Table of minimum optical phonon frequency, elastic constant C33 and elastic constant C13, crystals that contain rubidium

Listed here are 10 crystals that contain rubidium together with their minimum optical phonon frequency, elastic constant C33 and elastic constant C13, each calculated with PBE in the unnamed plane-wave code.

```json
[
  {"crystal": "RbLuSO (R3m)", "min. optical phonon at Γ (cm⁻¹)": 65, "C33 (GPa)": 110.0, "C13 (GPa)": 23.13},
  {"crystal": "RbMg2AsSe (I-4m2)", "min. optical phonon at Γ (cm⁻¹)": 33, "C33 (GPa)": 61.9, "C13 (GPa)": 13.46},
  {"crystal": "RbCa2AsSe (I-4m2)", "min. optical phonon at Γ (cm⁻¹)": 36, "C33 (GPa)": 49.8, "C13 (GPa)": 17.14},
  {"crystal": "RbNiCl3 (P6_3/mmc)", "min. optical phonon at Γ (cm⁻¹)": 32, "C33 (GPa)": 49.8, "C13 (GPa)": 6.54},
  {"crystal": "Cs2RbF3 (I4/mmm)", "min. optical phonon at Γ (cm⁻¹)": 38, "C33 (GPa)": 38.8, "C13 (GPa)": 12.26},
  {"crystal": "Cs2RbBr3 (I4/mmm)", "min. optical phonon at Γ (cm⁻¹)": 23, "C33 (GPa)": 24.2, "C13 (GPa)": 3.95},
  {"crystal": "Rb5AuSe3 (P-62m)", "min. optical phonon at Γ (cm⁻¹)": 20, "C33 (GPa)": 21.2, "C13 (GPa)": 0.63},
  {"crystal": "RbKCu2O3 (R-3m)", "min. optical phonon at Γ (cm⁻¹)": -137, "C33 (GPa)": 21.1, "C13 (GPa)": -8.27},
  {"crystal": "Rb5AgSe3 (P-62m)", "min. optical phonon at Γ (cm⁻¹)": 20, "C33 (GPa)": 20.2, "C13 (GPa)": 0.53},
  {"crystal": "RbKCd2O3 (R-3m)", "min. optical phonon at Γ (cm⁻¹)": -168, "C33 (GPa)": 18.6, "C13 (GPa)": -10.21}
]
```

RbLuSO shows the highest minimum optical phonon frequency, 65 cm⁻¹, whereas RbKCd2O3 shows the lowest, −168 cm⁻¹. Crystals with a higher minimum optical phonon frequency tend to have a higher elastic constant C13 as well. Comparing Cs2RbF3 with RbMg2AsSe gives a counterexample. The minimum optical phonon frequency is higher for Cs2RbF3 (38 cm⁻¹ against 33 cm⁻¹), while the elastic constant C13 is lower (12.26 GPa against 13.46 GPa). Taking the 3 crystals that contain oxygen as a group gives a mean minimum optical phonon frequency of −80 cm⁻¹, compared with 29 cm⁻¹ for the rest of the table. For clarity: imaginary phonon frequencies are recorded in the table as negative numbers. A structure with such frequencies is not stable in the form considered.